### Computed net spin moment per atom, Fermi velocity and degree of spin polarisation near the Fermi level for crystals of two elements

For 10 crystals of two elements I have computed the net spin moment per atom, Fermi velocity and degree of spin polarisation near the Fermi level with PBEsol, using SIESTA. The results are collected in the table below. The atomic positions and cell shapes are those obtained by an earlier relaxation with PBE.

```
crystal             net moment per atom (μB)  mean Fermi velocity (×10⁵ m/s)  degree of spin polarisation (%)
CoRu (P-3m1)                           0.722                            3.62                               11
MnPd3 (Cu3Au type)                     1.145                            3.32                               14
Fe2Ru (Fmmm)                           1.917                            3.31                               18
Al3Co (R-3m)                           0.135                            5.13                               21
MnSi (P6_3/mmc)                        1.215                            3.46                               27
CrSe (NiAs type)                       1.948                            3.38                               42
NiPt (P4/nmm)                          0.464                            2.66                               54
NiPt (P4/mmm)                          0.550                            3.17                               60
NiAu (R-3m)                            0.234                            2.90                               69
NiPd (P4/nmm)                          0.481                            2.47                               69
```

I find that degree of spin polarisation near the Fermi level and Fermi velocity tend to move in opposite directions: where the degree of spin polarisation near the Fermi level is higher, the Fermi velocity is usually lower. I note an exception in Al3Co and MnPd3. Although Al3Co has a higher degree of spin polarisation near the Fermi level (21 %) than MnPd3 (14 %), its Fermi velocity of 5.13 ×10⁵ m/s is higher than the 3.32 ×10⁵ m/s found for MnPd3.

The highest Fermi velocity in the table belongs to Al3Co and the lowest to NiPd. The 4 crystals that contain nickel have a mean Fermi velocity of 2.80 ×10⁵ m/s, the others one of 3.70 ×10⁵ m/s.